For this table I ran GPAW 26.7.0 with PBEsol on 11 crystals of space group Pmm2 and took their formation energy and density from the output.

\begin{tabular}{lrr}
\hline
crystal & formation energy (eV/atom) & density (g/cm³) \\
\hline
Nb3Zn & 0.133 & 8.510 \\
Hf3Zn & 0.022 & 12.604 \\
BaCaCd2Si2 & -0.311 & 4.792 \\
AlGaIn2Sb2As2 & -0.162 & 5.272 \\
TiSi2Ge4SnO16 & -2.112 & 5.582 \\
ZrSiGe2 & 0.151 & 5.631 \\
Zn3Ga2Pt3 & -0.397 & 13.168 \\
In7BAs8 & -0.072 & 5.645 \\
Si3Ge3SnC & 0.246 & 4.673 \\
BaSrAl2Pt2 & -0.690 & 7.252 \\
In4Sb3P & -0.097 & 5.584 \\
\hline
\end{tabular}

As far as I can tell, knowing the formation energy of a crystal in this set tells you little about its density. The spread in density is set by Zn3Ga2Pt3, at 13.168 g/cm³, and Si3Ge3SnC, at 4.673 g/cm³.